What we had here were 14 crystals that contain lanthanum, and for each of them we calculated the mean nearest-neighbour distance, density, formation energy and effective electron mass with PBE, using VASP. These calculations could not show whether every one of these crystals can actually be made. Some exist only on paper.

```json
[
  {"crystal": "LaLuO3", "structure": "P-3m1", "mean nearest-neighbour distance (Å)": 2.325, "density (g/cm³)": 8.238, "formation energy (eV/atom)": -3.46, "electron mass (mₑ)": 1.6},
  {"crystal": "LaAl2BiO6", "structure": "P4_2/mcm", "mean nearest-neighbour distance (Å)": 2.037, "density (g/cm³)": 7.461, "formation energy (eV/atom)": -2.68, "electron mass (mₑ)": 0.5},
  {"crystal": "LaYTa2O8", "structure": "P2", "mean nearest-neighbour distance (Å)": 2.005, "density (g/cm³)": 7.437, "formation energy (eV/atom)": -3.26, "electron mass (mₑ)": 1.8},
  {"crystal": "LaTi2AuO6", "structure": "P4/mmm", "mean nearest-neighbour distance (Å)": 2.107, "density (g/cm³)": 7.280, "formation energy (eV/atom)": -2.59, "electron mass (mₑ)": 0.4},
  {"crystal": "La5LuO9", "structure": "P3m1", "mean nearest-neighbour distance (Å)": 2.389, "density (g/cm³)": 7.000, "formation energy (eV/atom)": -3.42, "electron mass (mₑ)": 2.1},
  {"crystal": "La3Al2GaO9", "structure": "P-3m1", "mean nearest-neighbour distance (Å)": 2.066, "density (g/cm³)": 6.666, "formation energy (eV/atom)": -3.08, "electron mass (mₑ)": 0.6},
  {"crystal": "LaAgTeS", "structure": "P2_1/c", "mean nearest-neighbour distance (Å)": 2.691, "density (g/cm³)": 6.575, "formation energy (eV/atom)": -1.27, "electron mass (mₑ)": 0.4},
  {"crystal": "SrLaZnSbO6", "structure": "F-43m", "mean nearest-neighbour distance (Å)": 2.163, "density (g/cm³)": 6.446, "formation energy (eV/atom)": -2.23, "electron mass (mₑ)": 0.3},
  {"crystal": "LaSbO4", "structure": "Cmc2_1", "mean nearest-neighbour distance (Å)": 2.061, "density (g/cm³)": 6.392, "formation energy (eV/atom)": -2.36, "electron mass (mₑ)": 0.5},
  {"crystal": "La2ScTaO7", "structure": "Cmmm", "mean nearest-neighbour distance (Å)": 2.151, "density (g/cm³)": 6.389, "formation energy (eV/atom)": -3.18, "electron mass (mₑ)": 1.9},
  {"crystal": "LaLuSc2O6", "structure": "R32", "mean nearest-neighbour distance (Å)": 2.127, "density (g/cm³)": 6.377, "formation energy (eV/atom)": -3.48, "electron mass (mₑ)": 0.7},
  {"crystal": "LaScO3", "structure": "Pnma", "mean nearest-neighbour distance (Å)": 2.171, "density (g/cm³)": 5.673, "formation energy (eV/atom)": -3.54, "electron mass (mₑ)": 1.3},
  {"crystal": "LaScNb2O8", "structure": "C2", "mean nearest-neighbour distance (Å)": 1.962, "density (g/cm³)": 5.428, "formation energy (eV/atom)": -3.09, "electron mass (mₑ)": 1.4},
  {"crystal": "CaLaScO4", "structure": "I4mm", "mean nearest-neighbour distance (Å)": 2.117, "density (g/cm³)": 4.743, "formation energy (eV/atom)": -3.26, "electron mass (mₑ)": 0.8}
]
```

The formation energies and densities in the table did not line up in any clear way. The 5 crystals that contain scandium had a mean density of 5.722 g/cm³, compared with 7.055 g/cm³ for the others. LaLuO3 stood out with the highest density of the set, 8.238 g/cm³, and CaLaScO4 with the lowest density, 4.743 g/cm³. The formation energy alone did not settle the density. LaLuO3 at -3.46 eV/atom and LaLuSc2O6 at -3.48 eV/atom were close in formation energy, yet their densities were 8.238 g/cm³ and 6.377 g/cm³.